## Effective hole mass and formation energy for crystals of two elements

The table below lists the effective hole mass and formation energy of 7 crystals of two elements, calculated with PBE in GPAW 26.7.0.

| crystal | structure | hole mass (mₑ) | formation energy (eV/atom) |
|---|---|---|---|
| MgF2 | rutile | 3.1 | -3.515 |
| ZnO | wurtzite | 0.4 | -1.420 |
| Si11Ge | Cm | 0.2 | 0.007 |
| Si7Ge3 | R3m | 0.2 | 0.019 |
| SnC | zinc blende | 0.2 | 0.739 |
| Si3Ge5 | P3m1 | 0.1 | 0.034 |
| Si3Ge7 | Cm | 0.1 | 0.016 |

There is a tendency for the effective hole mass to be smaller where the formation energy is higher. This does not hold for SnC and Si3Ge7. The formation energy of SnC is higher (0.739 eV/atom against 0.016 eV/atom), while its effective hole mass is larger (0.2 mₑ against 0.1 mₑ). Split by whether they contain germanium, the crystals give mean values of formation energy of 0.019 eV/atom for the 4 that do and -1.399 eV/atom for those that do not.